The table below lists the maximum gap near the Fermi level and maximum atomic spin moment of 11 point defects in crystals that contain sulfur, which we calculate with PBEsol in VASP 6.6.1.

\begin{tabular}{lrrrr}
\hline
crystal & crystal structure & defect & max. gap near the Fermi level (eV) & max. spin moment of an atom (μB) \\
\hline
NaCrS2 & R-3m & Co-doped, cell of 28 atoms & 0.82 & 2.860 \\
ZnS & P6\_3mc & Ni-doped, cell of 36 atoms & 1.09 & 1.165 \\
LiGaSeS & Pmn2\_1 & 12.5\% As & 0.25 & 0.305 \\
Zn4SeS3 & P-43m & Ga-doped, cell of 32 atoms & 1.37 & 0.232 \\
RbLaS2 & R-3m & La vacancy, cell of 27 atoms & 2.63 & 0.224 \\
CsHSO4 & P2\_1/c & F-doped, cell of 28 atoms & 3.34 & 0.221 \\
Sb2S3 & – & Sb-on-S antisite (1-fold site), sheet, cell of 30 atoms & 0.54 & 0.191 \\
Ag5PS4Cl2 & Amm2 & Br-doped, cell of 36 atoms & 0.47 & 0.188 \\
WSeS & – & N-doped, sheet, cell of 36 atoms & 1.34 & 0.185 \\
Bi2S3 & – & 8.33\% P, sheet & 0.80 & 0.157 \\
Al2SeS & – & Al vacancy (next to 1 Al and 3 Se), sheet, cell of 35 atoms & 1.57 & 0.065 \\
\hline
\end{tabular}

The maximum gap near the Fermi level ranges from 0.25 eV for LiGaSeS with 12.5% As to 3.34 eV for F-doped CsHSO4. Comparing the maximum gap near the Fermi level with the maximum atomic spin moment, we see no consistent pattern in this table.